The maximum zone-centre phonon frequency without LO shift, minimum direct gap and density given here for 10 crystals of space group P-6m2 are calculated values (GFN1-xTB, tblite 0.8.0). Unlike the other columns, the mean atomic mass was derived from the formula.

| crystal | max. phonon at Γ, no LO shift (cm⁻¹) | mean atomic mass (u) | minimum direct gap (eV) | density (g/cm³) |
|---|---|---|---|---|
| HfW3Se4S4 | 413.7 | 98 | 0.58 | 8.6 |
| WMoSe4 | 304.8 | 99 | 1.28 | 8.5 |
| WMoSe2S2 | 436.2 | 84 | 1.42 | 7.6 |
| HfW3S8 | 424.7 | 82 | 0.50 | 7.5 |
| W3MoS8 | 450.0 | 75 | 1.08 | 7.3 |
| BAs | 866.7 | 43 | 0.49 | 4.1 |
| GaB3P2N2 | 930.4 | 24 | 0.29 | 2.9 |
| BN | 1254.7 | 12 | 3.97 | 2.2 |
| BP | 922.0 | 21 | 0.73 | 2.2 |
| B2PN | 1363.1 | 17 | 0.74 | 2.1 |

- The highest maximum zone-centre phonon frequency without LO shift in the table is found for B2PN, with 1363.1 cm⁻¹. The lowest maximum zone-centre phonon frequency without LO shift is that of WMoSe4, with 304.8 cm⁻¹.
- For most pairs of crystals in the table, the one with the higher maximum zone-centre phonon frequency without LO shift has the lower mean atomic mass.
- Although the maximum zone-centre phonon frequency without LO shift of WMoSe2S2 (436.2 cm⁻¹) is higher than that of HfW3S8 (424.7 cm⁻¹), the mean atomic mass of WMoSe2S2 (84 u) is higher than that of HfW3S8 (82 u).
- A mean maximum zone-centre phonon frequency without LO shift of 1067.4 cm⁻¹ is found for the 5 crystals that contain boron, and one of 405.9 cm⁻¹ for the rest.